We calculate the effective electron mass, mean nearest-neighbour distance and density of 11 crystals of space group Amm2 with PBE+D3(BJ), using VASP 6.6.1, and collect the results in the table below. The column for mean atomic mass comes from the formula alone. These results say nothing about whether every crystal here can actually be made. Some exist only on paper.

| crystal | mean atomic mass (u) | electron mass (mₑ) | mean nearest-neighbour distance (Å) | density (g/cm³) |
|---|---|---|---|---|
| AlB2N3 | 15.10 | 0.729 | 1.546 | 2.305 |
| InB7N8 | 18.91 | 0.640 | 1.479 | 3.126 |
| Al2B4P3N3 | 19.35 | 0.505 | 1.661 | 2.408 |
| GaB5PN5 | 18.73 | 0.479 | 1.504 | 2.935 |
| Al2B4PN5 | 16.52 | 0.463 | 1.484 | 2.171 |
| GePN3 | 29.12 | 0.444 | 1.687 | 4.077 |
| Al2B4AsN5 | 20.18 | 0.399 | 1.495 | 2.617 |
| ZrHfSi2O8 | 37.82 | 0.391 | 1.865 | 5.655 |
| Al2GaBN4 | 23.82 | 0.343 | 1.676 | 2.988 |
| Al2B4SbN5 | 24.08 | 0.280 | 1.524 | 3.029 |
| MgCd3Se2S2 | 72.95 | 0.129 | 2.525 | 4.644 |

The table places AlB2N3 at one end of the effective electron mass range, with 0.729 mₑ, and MgCd3Se2S2 at the other, with 0.129 mₑ. In most cases, a higher mean atomic mass goes together with a smaller effective electron mass. One departure is seen for InB7N8, whose mean atomic mass of 18.91 u is higher than the 16.52 u of Al2B4PN5, while its effective electron mass of 0.640 mₑ is larger than the 0.463 mₑ of Al2B4PN5. Averaging the effective electron mass gives 0.480 mₑ over the 8 crystals that contain boron and 0.321 mₑ over the others. Going down a group in the series Al2B4PN5 0.463 mₑ, Al2B4AsN5 0.399 mₑ, Al2B4SbN5 0.280 mₑ, the effective electron mass decreases at every step.